# Calculated density, maximum zone-centre phonon frequency without LO shift, band gap and minimum optical phonon frequency across crystals that contain oxygen

Listed below are 9 crystals that contain oxygen with their density, maximum zone-centre phonon frequency without LO shift, band gap and minimum optical phonon frequency, all calculated with PBE in Quantum ESPRESSO.

```
crystal    structure  density (g/cm³)  max. phonon at Γ, no LO shift (cm⁻¹)  band gap (eV)  min. optical phonon at Γ (cm⁻¹)
MnPbO3      P6_3/mmc              7.8                                   644          0.239                           -98.13
Li8ZrO6          R-3              3.0                                   649          4.933                           183.86
AlAgO2      P6_3/mmc              6.1                                   757          1.427                            51.66
BaSrTi2O6       P4mm              5.4                                   770          1.843                           -97.91
Zr2TiSiO8       Cmm2              4.8                                   793          2.208                           -77.50
LiO         P6_3/mmc              2.3                                   795          2.061                           122.55
GeO2          P3_121              4.0                                   887          3.244                           110.11
Mg2HfTiO6      Fm-3m              5.0                                   912          1.139                          -303.43
SnSiO4      I4_1/amd              5.3                                   952          1.962                           133.49
```

Crystals with a higher minimum optical phonon frequency mostly have a larger band gap as well, though not without exceptions. SnSiO4 and Zr2TiSiO8 run against this tendency: SnSiO4 has the higher minimum optical phonon frequency of the two (133.49 cm⁻¹ against -77.50 cm⁻¹), yet its band gap is smaller (1.962 eV against 2.208 eV).

Phonon frequencies below zero in the table are imaginary frequencies. Their presence means the structure cannot be stable as it stands. Some of these crystals exist only on paper. Calculations of this kind cannot show whether all of them can be made.